**Comparing films that contain lead by ionisation energy, surface energy, mean nearest-neighbour distance and electron affinity**

None of the numbers below were measured. The ionisation energy, surface energy, mean nearest-neighbour distance and electron affinity of these 10 films that contain lead were calculated with PBE in the unnamed plane-wave code.

<table>
<tr><th>crystal</th><th>crystal structure</th><th>film</th><th>ionisation energy (eV)</th><th>surface energy (J/m²)</th><th>mean nearest-neighbour distance (Å)</th><th>electron affinity (eV)</th></tr>
<tr><td>SnPb4Te2S3(010)</td><td>I4mm</td><td>9.3 Å</td><td>4.1</td><td>0.1</td><td>2.8851</td><td>3.7</td></tr>
<tr><td>Si9Pb(11-20)</td><td>R3m</td><td>5.9 Å</td><td>4.1</td><td>1.0</td><td>2.3556</td><td>4.0</td></tr>
<tr><td>SnPb3Te3Se(110)</td><td>P4/mmm</td><td>9.7 Å</td><td>4.2</td><td>0.2</td><td>3.1089</td><td>3.9</td></tr>
<tr><td>Si5Pb3(11-20)</td><td>R3m</td><td>4.3 Å</td><td>4.4</td><td>0.5</td><td>2.5068</td><td>4.3</td></tr>
<tr><td>SnPbTe2(010)</td><td>C2/m</td><td>11.5 Å</td><td>4.4</td><td>0.3</td><td>3.1027</td><td>4.3</td></tr>
<tr><td>Sn4PbTe2S3(11-20)</td><td>R3m</td><td>8.6 Å</td><td>4.5</td><td>0.1</td><td>2.7666</td><td>3.6</td></tr>
<tr><td>SnPbTeS(11-20)</td><td>R3m</td><td>4.4 Å</td><td>4.7</td><td>0.1</td><td>2.7473</td><td>3.4</td></tr>
<tr><td>Pb4TeSeS2(11-20)</td><td>R3m</td><td>8.8 Å</td><td>4.7</td><td>0.2</td><td>2.8330</td><td>3.5</td></tr>
<tr><td>BaAu2PbO4(010)</td><td>C2/m</td><td>7.6 Å</td><td>4.8</td><td>0.3</td><td>2.0903</td><td>4.6</td></tr>
<tr><td>Sn3PbO8(010)</td><td>Cmmm</td><td>10.4 Å</td><td>7.2</td><td>0.8</td><td>2.0679</td><td>6.9</td></tr>
</table>

Crystals with a higher surface energy tend to have a larger electron affinity as well, though not in every case. Si9Pb(11-20) and BaAu2PbO4(010) go against this trend. Si9Pb(11-20) has the higher surface energy (1.0 J/m² against 0.3 J/m²), yet its electron affinity is smaller, at 4.0 eV against 4.6 eV.

Averaged over the 6 crystals that contain tellurium, the electron affinity is 3.7 eV. Averaged over all the others, it is 5.0 eV. Of all the crystals here, Sn3PbO8(010) has the largest electron affinity (6.9 eV) and SnPbTeS(11-20) the smallest (3.4 eV).